Each row of the table corresponds to one of 6 crystals of space group Fd-3m and gives its band gap, volume per atom and shortest interatomic distance. The values were calculated with PBEsol using the unnamed plane-wave code. Band gaps calculated with PBEsol are usually smaller than measured ones.

| crystal | band gap (eV) | volume per atom (Å³) | shortest distance (Å) |
|---|---|---|---|
| SnS2 | 1.1 | 23.1 | 2.573 |
| Si3N4 | 3.3 | 8.3 | 1.776 |
| Hf3N4 | 0.8 | 13.0 | 2.070 |
| MnO2 | 0.3 | 10.7 | 1.897 |
| Ti2C | 0.0 | 13.0 | 2.088 |
| Co | 0.0 | 11.0 | 2.266 |

The volumes per atom and shortest interatomic distances in the table broadly rise together, so that a crystal with a larger volume per atom usually also has a larger shortest interatomic distance. An example that runs the other way is Hf3N4, whose volume per atom of 13.0 Å³ is larger than the 11.0 Å³ of Co, while its shortest interatomic distance, 2.070 Å, is smaller than the 2.266 Å found for Co.